Crystals that contain nickel: volume per atom and formation energy

This table holds 6 crystals that contain nickel. For each one it gives the volume per atom and formation energy, as calculated with SevenNet-l3i5 in SevenNet.

| crystal | volume per atom (Å³) | formation energy (eV/atom) |
|---|---|---|
| Ni5CuRu (P-6m2) | 11.49 | 0.0706 |
| Ni2PdPt (C2/m) | 13.52 | 0.0084 |
| FeNi3 (I4/mmm) | 10.96 | −0.0841 |
| GaNi3C (Pm-3m) | 10.74 | −0.1099 |
| Ni3Ru5Ge4 (Pmm2) | 13.45 | −0.1671 |
| Al6NiRh2Ru3 (Immm) | 13.34 | −0.8668 |

Of all crystals here, Ni5CuRu has the highest formation energy. Its value is 0.0706 eV/atom. The lowest formation energy belongs to Al6NiRh2Ru3, with −0.8668 eV/atom. For these crystals, the volume per atom and the formation energy do not seem to be related. Ni3Ru5Ge4 and Al6NiRh2Ru3 are close in volume per atom, with 13.45 Å³ and 13.34 Å³. In formation energy they are far apart, at −0.1671 eV/atom and −0.8668 eV/atom.